### Calculated phonon-limited resistivity at 300 K, Drude plasma energy and product of resistivity and mean free path for crystals that contain titanium

Listed are 10 crystals that contain titanium with their phonon-limited resistivity at 300 K, Drude plasma energy and product of resistivity and mean free path, all calculated with PBEsol as implemented in the unnamed plane-wave code.

| crystal | structure | resistivity from phonons at 300 K (μΩ cm) | Drude plasma energy (eV) | resistivity × mean free path (×10⁻¹⁶ Ω m²) |
|---|---|---|---|---|
| TiW3 | Fm-3m | 6.8 | 7.591 | 6.2 |
| TiPd2 | Immm | 14.5 | 4.343 | 12.6 |
| Ti3CN2 | P-3m1 | 14.9 | 6.614 | 7.7 |
| TiN | P6_3/mmc | 17.4 | 5.637 | 8.5 |
| TiN | NiAs type | 18.5 | 4.607 | 10.3 |
| Sc2TiN3 | P-3m1 | 20.0 | 4.518 | 15.2 |
| Ti2N | rutile | 20.9 | 3.945 | 12.4 |
| TiVAs | P4/nmm | 43.4 | 3.061 | 18.7 |
| Ti3MoSi2 | P-3m1 | 62.6 | 3.392 | 12.8 |
| Ti3MoGe2 | P-3m1 | 66.9 | 3.379 | 13.1 |

As a rule, though not strictly, the Drude plasma energy falls as the phonon-limited resistivity at 300 K rises in this table. TiN (P6_3/mmc) and TiPd2 go against this tendency: TiN (P6_3/mmc) has the higher phonon-limited resistivity at 300 K (17.4 μΩ cm against 14.5 μΩ cm), yet its Drude plasma energy is higher (5.637 eV against 4.343 eV). Among these crystals, the highest phonon-limited resistivity at 300 K belongs to Ti3MoGe2 and the lowest phonon-limited resistivity at 300 K to TiW3. The 5 crystals that contain nitrogen have a mean phonon-limited resistivity at 300 K of 18.3 μΩ cm, the others one of 38.8 μΩ cm.